Crystals of space group Amm2 that contain nitrogen and their volume per atom and longitudinal speed of sound

The table below holds 11 crystals of space group Amm2 that contain nitrogen. Its columns give the volume per atom and longitudinal speed of sound. The values come from calculations with PET-OMat-S in UPET.

| crystal | volume per atom (Å³) | longitudinal speed of sound (km/s) |
|---|---|---|
| Li4P3C2N | 20.8 | 5.022 |
| ZrHf3CN | 16.1 | 5.220 |
| ZrHfTiAlN | 16.2 | 5.807 |
| Ta2W3CN4 | 10.7 | 6.299 |
| Hf4TiCrC2N4 | 11.3 | 6.363 |
| VW2N3 | 9.8 | 6.775 |
| HfTi3N2 | 13.2 | 6.786 |
| Zr2TiMoN2 | 14.2 | 6.854 |
| Ta2V3CN4 | 9.7 | 7.957 |
| Nb3CN2 | 11.9 | 7.964 |
| B4PN3 | 7.4 | 13.149 |

Of all crystals in the table, Li4P3C2N has the largest volume per atom, at 20.8 Å³. The smallest volume per atom belongs to B4PN3, at 7.4 Å³. A higher longitudinal speed of sound usually means a smaller volume per atom in this table. The link is a tendency, not an exact one. Compare Zr2TiMoN2 with Ta2W3CN4. The longitudinal speed of sound of Zr2TiMoN2 is higher, 6.854 km/s against 6.299 km/s. But the volume per atom of Zr2TiMoN2 is larger, 14.2 Å³ against 10.7 Å³. Split the table into two groups. The 3 crystals that contain zirconium average 15.5 Å³ in volume per atom. The rest average 11.8 Å³.